**Calculated minimum direct gap, ionisation energy and mean nearest-neighbour distance for films with (11-20) faces**

For 15 films with (11-20) faces, the table gives the minimum direct gap, ionisation energy and mean nearest-neighbour distance as calculated with PBEsol in VASP.

| crystal | crystal structure | film | minimum direct gap (eV) | ionisation energy (eV) | mean nearest-neighbour distance (Å) |
|---|---|---|---|---|---|
| RbTiPBr2(11-20) | P-6m2 | 4.2 Å | 0.611 | 3.53 | 2.55 |
| GaAlN2(11-20) | P3m1 | 6.3 Å | 2.247 | 5.90 | 1.84 |
| MgTiNi2Bi2(11-20) | R3m | 4.3 Å | 0.352 | 4.17 | 2.43 |
| ZrSiC2(11-20) | P6_3mc | 6.7 Å | 0.852 | 3.65 | 1.90 |
| SrCd2Sb2(11-20) | P-3m1 | 7.1 Å | 0.362 | 3.99 | 2.92 |
| ZnCdTeSe(11-20) | P3m1 | 4.3 Å | 2.437 | 5.78 | 2.48 |
| CdS(11-20) | wurtzite | 12.4 Å | 1.636 | 6.07 | 2.48 |
| InBSbP(11-20) | P3m1 | 5.8 Å | 0.574 | 4.89 | 2.14 |
| Al3In2AsP4(11-20) | R3m | 8.0 Å | 1.539 | 5.51 | 2.39 |
| CuScO2(11-20) | P6_3/mmc | 4.8 Å | 2.017 | 4.18 | 1.87 |
| MgZn2CdS4(11-20) | R3m | 7.8 Å | 2.375 | 6.12 | 2.32 |
| CdSe(11-20) | wurtzite | 10.8 Å | 1.387 | 5.77 | 2.60 |
| HgZnTe2(11-20) | P3m1 | 4.4 Å | 2.098 | 5.44 | 2.60 |
| MgS2(11-20) | R-3m | 5.9 Å | 1.381 | 4.82 | 2.22 |
| MgCdSeS(11-20) | P3m1 | 10.4 Å | 1.985 | 5.96 | 2.48 |

A higher ionisation energy mostly goes with a larger minimum direct gap in this table. CdSe(11-20) goes against this tendency. Its ionisation energy is higher than that of CuScO2(11-20) (5.77 eV against 4.18 eV), yet its minimum direct gap, 1.387 eV, is smaller than the 2.017 eV of CuScO2(11-20). Similar ionisation energy does not mean similar minimum direct gap. For MgTiNi2Bi2(11-20) and CuScO2(11-20) the ionisation energy is 4.17 eV and 4.18 eV, the minimum direct gap 0.352 eV and 2.017 eV. For the ionisation energy, the extremes are MgZn2CdS4(11-20) at 6.12 eV and RbTiPBr2(11-20) at 3.53 eV.